The table lists the Young's modulus, longitudinal speed of sound and minimum optical phonon frequency of 7 crystals that contain hafnium. All values were calculated with MACE-MPA-0 in MACE 0.3.16.

```json
[
  {"crystal": "HfGeSn2O8", "structure": "Cmm2", "Young's modulus (GPa)": 248, "longitudinal speed of sound (km/s)": 6.62, "min. optical phonon at Γ (cm⁻¹)": 107},
  {"crystal": "ZrHfNb2Si8", "structure": "Imm2", "Young's modulus (GPa)": 239, "longitudinal speed of sound (km/s)": 6.91, "min. optical phonon at Γ (cm⁻¹)": 100},
  {"crystal": "HfNb4C5", "structure": "R-3m", "Young's modulus (GPa)": 459, "longitudinal speed of sound (km/s)": 8.03, "min. optical phonon at Γ (cm⁻¹)": 94},
  {"crystal": "Hf2GeSnO8", "structure": "Cmmm", "Young's modulus (GPa)": 250, "longitudinal speed of sound (km/s)": 6.37, "min. optical phonon at Γ (cm⁻¹)": 86},
  {"crystal": "Ba3Zr2HfO9", "structure": "Cmmm", "Young's modulus (GPa)": 224, "longitudinal speed of sound (km/s)": 6.38, "min. optical phonon at Γ (cm⁻¹)": 75},
  {"crystal": "Sr2ZrHfO6", "structure": "Pmm2", "Young's modulus (GPa)": 158, "longitudinal speed of sound (km/s)": 6.00, "min. optical phonon at Γ (cm⁻¹)": 45},
  {"crystal": "Hf2RuC", "structure": "P6_3/mmc", "Young's modulus (GPa)": 192, "longitudinal speed of sound (km/s)": 4.52, "min. optical phonon at Γ (cm⁻¹)": 35}
]
```

Of all crystals in the table, HfNb4C5 has the highest longitudinal speed of sound, at 8.03 km/s. The lowest longitudinal speed of sound belongs to Hf2RuC, at 4.52 km/s. In most cases, a higher minimum optical phonon frequency goes with a higher longitudinal speed of sound. HfGeSn2O8 and HfNb4C5 go against this tendency. The minimum optical phonon frequency of HfGeSn2O8 is higher, 107 cm⁻¹ against 94 cm⁻¹. Yet its longitudinal speed of sound is lower, 6.62 km/s against 8.03 km/s.